### Calculated density, mean nearest-neighbour distance and band gap of crystals that contain arsenic

This section collects density, mean nearest-neighbour distance and band gap for 10 crystals that contain arsenic. The values are results of WC calculations carried out with GPAW 26.7.0. The mean atomic mass requires no calculation of the crystal. It is obtained from the formula alone.

| crystal | density (g/cm³) | mean atomic mass (u) | mean nearest-neighbour distance (Å) | band gap (eV) |
|---|---|---|---|---|
| HgAs2O6 (P-31m) | 7.1 | 49.60 | 1.914 | 0.82 |
| In2BAsP2 (I-4m2) | 5.0 | 62.89 | 2.331 | 0.00 |
| CdAsP (I2_12_12_1) | 5.2 | 72.77 | 2.421 | 0.47 |
| CdSiAs2 (I-42d) | 5.1 | 72.58 | 2.434 | 0.55 |
| GaAlAs2 (P-4m2) | 4.5 | 61.64 | 2.460 | 0.96 |
| GaAs (wurtzite) | 5.2 | 72.32 | 2.461 | 0.34 |
| GaInSbAs (P3m1) | 5.6 | 95.31 | 2.608 | 0.00 |
| GaIn2Sb2As (Imm2) | 5.6 | 102.97 | 2.666 | 0.00 |
| ZrAs (P6_3/mmc) | 6.9 | 83.07 | 2.681 | 0.00 |
| SrCd2As2 (P-3m1) | 6.1 | 92.46 | 2.795 | 0.16 |

The band gap and the mean atomic mass tend to move in opposite directions: a larger band gap usually comes with a lower mean atomic mass. Against this trend, CdAsP has a larger band gap than In2BAsP2 (0.47 eV versus 0.00 eV), and still the mean atomic mass of CdAsP is higher: 72.77 u against 62.89 u. If the table is split into the 3 crystals that contain indium and the remainder, the mean band gap is 0.00 eV in the first group and 0.47 eV in the second. Band gaps calculated with WC are usually smaller than measured ones.